For 16 films with (0001) faces, ionisation energy and band gap were computed at the PBE level with VASP, as listed below. Geometry relaxation was done separately, with PBEsol.

| crystal | crystal structure | film | ionisation energy (eV) | band gap (eV) |
|---|---|---|---|---|
| TlMo3Te3(0001) | P6_3/m | 9.1 Å | 4.47 | 0.2 |
| Sn(0001) | P6_3/mmc | 7.6 Å, H-capped | 4.59 | 0.2 |
| Sn3N4(0001) | P6_3/m | 6.9 Å | 5.19 | 0.2 |
| InCu3O2(0001) | R-3m | 13.0 Å | 4.25 | 0.3 |
| Rh2O3(0001) | R-3c | 9.2 Å | 4.98 | 0.5 |
| In2S3(0001) | R-3c | 11.7 Å | 6.76 | 0.9 |
| Si15As2N18(0001) | – | 7 Å, As at the surface | 5.32 | 1.2 |
| In2O3(0001) | R-3c | 4.8 Å | 5.55 | 1.3 |
| Si15P2N18(0001) | – | 7 Å, P at the surface | 5.78 | 1.5 |
| Si15Sb2N18(0001) | – | 7 Å, Sb at the surface | 5.21 | 1.5 |
| Mg3P2(0001) | P-3m1 | 13.0 Å | 3.86 | 1.7 |
| CdSnO3(0001) | R-3 | 10.0 Å | 6.40 | 1.7 |
| SnO2(0001) | P3_221 | 8.3 Å | 7.36 | 1.8 |
| Si3N4(0001) | P6_3/m | 5.8 Å | 6.17 | 2.3 |
| SiO2(0001) | P3_121 | 16.4 Å | 8.36 | 3.8 |
| Sc2O3(0001) | P-3m1 | 5.5 Å | 7.04 | 4.0 |

The ionisation energy ranges from 3.86 eV for Mg3P2(0001) to 8.36 eV for SiO2(0001). Crystals with a higher ionisation energy mostly have a larger band gap as well. Compare In2S3(0001) with Mg3P2(0001): ionisation energy 6.76 eV and 3.86 eV, band gap 0.9 eV and 1.7 eV. Here the higher ionisation energy comes with the smaller band gap.